### Density of states near the Fermi level and net spin moment per atom for a set of films that contain platinum

Calculated values of the density of states near the Fermi level and net spin moment per atom follow for 6 films that contain platinum. The method is BLYP, and the program is SIESTA. Before these calculations, the structures were relaxed with PBEsol.

| crystal | crystal structure | film | DOS within 0.2 eV of the Fermi level (states/eV per atom) | net moment per atom (μB) |
|---|---|---|---|---|
| NiCu2Pt(010) | Cm | 7.9 Å | 0.9 | 0.142 |
| FeNi2Pt(110) | Imma | 6.3 Å | 0.9 | 1.193 |
| FeCoPt2(110) | Pmmm | 6.5 Å | 1.0 | 1.430 |
| MnFe3NiPt(110) | P4mm | 5.4 Å | 1.2 | 2.194 |
| VPt3(111) | Cu3Au type | 6.7 Å | 1.3 | 0.274 |
| CoNiPt2(110) | Pmmm | 6.4 Å | 1.3 | 0.861 |

The net spin moment per atom does not follow the density of states near the Fermi level in any evident way in this table. Mean net spin moment per atom: 1.606 μB for the 3 crystals that contain iron, 0.426 μB for the rest.